Computed ionisation energy and net spin moment per atom of films with (100) faces that contain oxygen

For 14 films with (100) faces that contain oxygen we calculated the ionisation energy and net spin moment per atom with PBEsol in VASP, and the results are gathered in the table below.

```
crystal            crystal structure                    film  ionisation energy (eV)  net moment per atom (μB)
Ba2Mn2Se2OF2(100)             I4/mmm                   4.2 Å                    4.12                     1.111
CaMnO3(100)                     Pnma                   7.9 Å                    5.48                     0.600
LuCrO3(100)                     Pnma                   5.5 Å                    4.02                     0.600
TaCrO4(100)                   Pmn2_1                   6.1 Å                    5.20                     0.500
LiCoPO4(100)                     I-4                  11.9 Å                    5.63                     0.429
TiCrO4(100)                   Pmn2_1                   8.7 Å                    5.37                     0.333
TaVO4(100)                     I-4m2                   3.9 Å                    4.61                     0.333
LiNiO2(100)                     C2/m                   4.7 Å                    6.72                     0.250
Li2VAlO4(100)                      –  10 Å, V at the surface                    2.49                     0.250
BaY2NiO5(100)                   Immm                   3.7 Å                    3.58                     0.222
Sr2HfRuO6(100)                  I4/m                   5.6 Å                    4.03                     0.200
VSnO4(100)                      Cmmm                  13.0 Å                    6.58                     0.167
HfVO4(100)                      P2_1                   4.8 Å                    5.15                     0.167
V2CuO6(100)                      P-1                   3.5 Å                    6.49                     0.111
```

Of all the crystals in the table, Ba2Mn2Se2OF2(100) has the largest net spin moment per atom at 1.111 μB, while V2CuO6(100) has the smallest at 0.111 μB. No clear trend links the ionisation energy to the net spin moment per atom in the data shown here.